Calculated lattice parameter a, Poisson's ratio, entropy at 298 K and density for 11 crystals with the antifluorite structure are tabulated here. Method: PBEsol, program: Quantum ESPRESSO.

```
crystal  a (Å)  Poisson's ratio  entropy at 298 K (J/(K·mol of atoms))  density (g/cm³)
Hg2Ge    6.579             0.48                                     59             11.1
In2Au    6.533             0.36                                     47             10.2
Rb2O     6.689             0.34                                     43              4.1
K2O      6.313             0.30                                     34              2.5
K2Te     8.064             0.30                                     48              2.6
K2S      7.309             0.29                                     39              1.9
Na2S     6.507             0.24                                     32              1.9
Ca2Si    7.090             0.23                                     32              2.0
Na2O     5.515             0.23                                     25              2.5
Mg2Ge    6.363             0.18                                     30              3.1
Li2O     4.582             0.17                                     12              2.1
```

The Poisson's ratio and the entropy at 298 K tend to rise together, with some exceptions. Rb2O and K2Te run against this: Rb2O has the higher Poisson's ratio (0.34 against 0.30), yet its entropy at 298 K is lower, 43 J/(K·mol of atoms) against 48 J/(K·mol of atoms). Along Li2O 0.17, Na2O 0.23, K2O 0.30, Rb2O 0.34, one element moves down its group and the Poisson's ratio rises at each step.